This table presents the density of states near the Fermi level, density and mean nearest-neighbour distance of 6 crystals that contain silicon. The values were computed with rev-vdW-DF2 using CP2K 2026.2. The mean atomic mass is not a result of the calculations but follows directly from the chemical formula.

```
crystal       structure  DOS within 0.2 eV of the Fermi level (states/eV per atom)  density (g/cm³)  mean atomic mass (u)  mean nearest-neighbour distance (Å)
HfTiSi            P-62m                                                       0.56            8.217                 84.81                                 2.65
FeCoSi4            R-3m                                                       0.60            4.869                 37.85                                 2.32
Hf2NbVSi4          Pmmm                                                       0.55            7.955                 76.65                                 2.60
ScCo2Si2         I4/mmm                                                       0.51            5.396                 43.80                                 2.37
Hf2SiGe            Pmmm                                                       0.43           10.336                114.42                                 2.72
VRuSi      half-Heusler                                                       1.55            6.424                 60.03                                 2.47
```

Among the crystals in the table, Hf2SiGe has the highest density, at 10.336 g/cm³, while FeCoSi4 has the lowest, at 4.869 g/cm³. Ordered by density, the crystals appear in exactly the same sequence as when ordered by mean nearest-neighbour distance. Splitting the table into the 3 crystals that contain hafnium and the remainder gives mean densities of 8.836 g/cm³ and 5.563 g/cm³, respectively.